### Crystals of space group P4/mbm, with calculated Poisson's ratio, mean nearest-neighbour distance and shear modulus

This table lists the Poisson's ratio, mean nearest-neighbour distance and shear modulus of 11 crystals of space group P4/mbm. All values were calculated with PET-OMAD-S in UPET.

<table>
<tr><th>crystal</th><th>Poisson's ratio</th><th>mean nearest-neighbour distance (Å)</th><th>shear modulus (GPa)</th></tr>
<tr><td>Li2Cd5</td><td>0.3727</td><td>2.913</td><td>12.01</td></tr>
<tr><td>Li2Ga5</td><td>0.3221</td><td>2.683</td><td>19.65</td></tr>
<tr><td>LiLa2Rh2</td><td>0.3767</td><td>2.890</td><td>18.36</td></tr>
<tr><td>Li2Ge5</td><td>0.2877</td><td>2.718</td><td>29.01</td></tr>
<tr><td>Zr2TaGe2</td><td>0.2717</td><td>2.637</td><td>75.46</td></tr>
<tr><td>LaB2C2</td><td>0.2303</td><td>1.791</td><td>106.54</td></tr>
<tr><td>ScB2C2</td><td>0.2422</td><td>1.707</td><td>117.90</td></tr>
<tr><td>Nb3C2</td><td>0.2883</td><td>2.291</td><td>130.43</td></tr>
<tr><td>LiNbO3</td><td>0.2349</td><td>2.046</td><td>94.01</td></tr>
<tr><td>YB2C2</td><td>0.2098</td><td>1.747</td><td>132.82</td></tr>
<tr><td>Ta3B2</td><td>0.2280</td><td>2.231</td><td>164.37</td></tr>
</table>

The shear modulus and the Poisson's ratio mostly move in opposite directions: a higher shear modulus usually comes with a lower Poisson's ratio. Nb3C2 and LiNbO3 go against this tendency. Nb3C2 has the higher shear modulus of the two (130.43 GPa against 94.01 GPa), yet its Poisson's ratio (0.2883) is higher than that of LiNbO3 (0.2349). On average, the shear modulus is 34.61 GPa for the 5 crystals that contain lithium, and 121.25 GPa for the rest. Nb3C2 (130.43 GPa) and YB2C2 (132.82 GPa) are close in shear modulus, but their Poisson's ratios differ clearly, at 0.2883 and 0.2098.